Collected here are the mean nearest-neighbour distance, minimum optical phonon frequency and maximum zone-centre phonon frequency without LO shift of 15 crystals of two elements. None of the values is taken from experiment, since each was obtained in a PET-MAD-S 1.6 calculation with UPET.

```
crystal   structure  mean nearest-neighbour distance (Å)  min. optical phonon at Γ (cm⁻¹)  max. phonon at Γ, no LO shift (cm⁻¹)
Sn3N4         I-43d                               2.0552                               80                                718.44
V4P           Pm-3m                               2.3183                              -58                                652.18
Y2O3           R-3c                               2.2370                              156                                580.64
Si7Ge         P-4m2                               2.3626                              109                                502.50
SiGe           Pmna                               2.3817                               81                                486.34
Si5Ge3         P3m1                               2.3755                               68                                484.60
Ni3Si    Cu3Au type                               2.4505                              210                                327.36
CdPd2      P6_3/mmc                               2.7614                              -60                                308.18
RuSe2          Pnnm                               2.4604                              135                                277.39
ZrSe2      P4_2/nmc                               2.6478                              -48                                246.56
YMg2         P6/mmm                               3.1337                               60                                246.44
NbW2         I4/mmm                               2.7672                              138                                229.28
PtGe4          Ccce                               2.5727                               79                                212.20
W2Mo      CdI2 type                               2.7366                              160                                201.87
PtPb4          Ccce                               2.9119                               29                                106.84
```

The mean nearest-neighbour distance spans a range from 2.0552 Å for Sn3N4 up to 3.1337 Å for YMg2. Crystals with a larger mean nearest-neighbour distance tend to have a lower maximum zone-centre phonon frequency without LO shift, although the trend is not strict. Not all crystals follow the trend, as CdPd2 and PtGe4 show. The mean nearest-neighbour distance is larger for CdPd2 (2.7614 Å versus 2.5727 Å), but the maximum zone-centre phonon frequency without LO shift of CdPd2, 308.18 cm⁻¹, is higher than that of PtGe4, 212.20 cm⁻¹. Another exception is found when YMg2 is compared with W2Mo. With 3.1337 Å against 2.7366 Å, YMg2 has the larger mean nearest-neighbour distance of the two, yet its maximum zone-centre phonon frequency without LO shift is higher, namely 246.44 cm⁻¹ as opposed to 201.87 cm⁻¹ for W2Mo. The table below gives the computed phonon frequencies. By convention, an imaginary frequency is entered as a negative number, and its appearance shows that the structure is not stable in this form.